### A survey of bulk modulus, mean nearest-neighbour distance and Young's modulus in crystals of space group Pm

What follows is a table of 12 crystals of space group Pm, each given with its bulk modulus, mean nearest-neighbour distance and Young's modulus. None of these figures was measured: they come from calculations with PET-OMat-S, carried out in UPET.

| crystal | bulk modulus (GPa) | mean nearest-neighbour distance (Å) | Young's modulus (GPa) |
|---|---|---|---|
| Ta4NbWCN5 | 307 | 2.079 | 433.25 |
| Co8AsP3 | 190 | 2.204 | 183.58 |
| ZnCu3Se3S | 67 | 2.326 | 37.96 |
| VCo4Ni3Si4 | 201 | 2.327 | 177.54 |
| CoPtSi2 | 183 | 2.328 | 217.15 |
| Ni3Pt5Si6Ge2 | 158 | 2.380 | 155.77 |
| Ti4Ni4PtSi2Ge | 166 | 2.420 | 180.07 |
| Pd8Si3Ge | 162 | 2.442 | 105.84 |
| AlNi2Cu3 | 152 | 2.499 | 157.90 |
| AlGa3BiAs3 | 51 | 2.525 | 78.85 |
| Ti3Al2Ni3 | 128 | 2.539 | 90.59 |
| Ca2Ga3Ag3 | 50 | 2.871 | 54.29 |

Of all the entries, Ca2Ga3Ag3 shows the largest mean nearest-neighbour distance and Ta4NbWCN5 the smallest: 2.871 Å against 2.079 Å. As a rule, though not without exceptions, the bulk modulus falls as the mean nearest-neighbour distance rises.

The trend fails for Ti4Ni4PtSi2Ge against ZnCu3Se3S: Ti4Ni4PtSi2Ge leads in mean nearest-neighbour distance (2.420 Å against 2.326 Å), but its bulk modulus is higher (166 GPa against 67 GPa). Although their mean nearest-neighbour distances are almost equal (2.326 Å for ZnCu3Se3S, 2.327 Å for VCo4Ni3Si4), the two differ markedly in bulk modulus, at 67 GPa and 201 GPa.